## The maximum zone-centre phonon frequency without LO shift and lattice parameter a of crystals of space group I-42m that contain oxygen

Below are the maximum zone-centre phonon frequency without LO shift and lattice parameter a of 8 crystals of space group I-42m that contain oxygen. All values come from calculations with SevenNet-0 in SevenNet.

```
crystal    max. phonon at Γ, no LO shift (cm⁻¹)  a (Å)
Na3NbO8                                     852  6.286
CaAg2SiO4                                   808  6.060
BaSrZr2O6                                   768  5.915
SrHf2PbO6                                   788  5.802
KNb2AlO6                                    715  5.543
SrTiAl2O6                                   807  5.277
SrZrAl2O6                                   740  5.244
SrHfAl2O6                                   746  5.230
```

There is a general trend in the table. When the lattice parameter a is larger, the maximum zone-centre phonon frequency without LO shift is in most cases higher as well. Compare BaSrZr2O6 with SrTiAl2O6: the lattice parameter a is larger for BaSrZr2O6 (5.915 Å) than for SrTiAl2O6 (5.277 Å), while the maximum zone-centre phonon frequency without LO shift of BaSrZr2O6 (768 cm⁻¹) is lower than that of SrTiAl2O6 (807 cm⁻¹). This is an exception to the tendency. Along the series SrTiAl2O6 807 cm⁻¹, SrZrAl2O6 740 cm⁻¹, SrHfAl2O6 746 cm⁻¹, where one element moves down its group, the maximum zone-centre phonon frequency without LO shift does not change in one direction throughout.